### Crystals of space group Pmmm that contain palladium compared by Debye temperature, longitudinal speed of sound and mean nearest-neighbour distance

The table lists the Debye temperature, longitudinal speed of sound and mean nearest-neighbour distance of 14 crystals of space group Pmmm that contain palladium, calculated with SevenNet-0 in SevenNet.

```
crystal,elastic Debye temperature (K),longitudinal speed of sound (km/s),mean nearest-neighbour distance (Å)
NiCuPdSb,187.1,4.02,2.6666
Ni2PdPt,311.4,4.81,2.6330
Ni3Pd,339.3,5.29,2.4793
Fe2PdPt,306.8,4.14,2.6707
CoNiPd4Sn2,265.1,4.50,2.7277
Mn2PdPt,251.8,4.43,2.7068
AlCuPd2,263.1,4.76,2.5981
Fe2Ni5Pd,355.2,5.08,2.4862
Co2NiPd,379.2,5.53,2.4608
NiPdPtRu,314.3,4.81,2.6993
NiAuPd4Sn2,209.6,3.92,2.8044
MnNi5PdPt,334.9,4.79,2.5090
InNiCuPd,247.1,4.31,2.6627
FeCoPdIr,285.0,4.16,2.6143
```

Where the Debye temperature is higher, the mean nearest-neighbour distance is mostly smaller. One exception: NiPdPtRu has a higher Debye temperature than AlCuPd2 (314.3 K against 263.1 K), while its mean nearest-neighbour distance is larger (2.6993 Å against 2.5981 Å). The largest mean nearest-neighbour distance belongs to NiAuPd4Sn2, the smallest to Co2NiPd. Calculations of this kind do not show whether all of these crystals can be made, and some exist only on paper.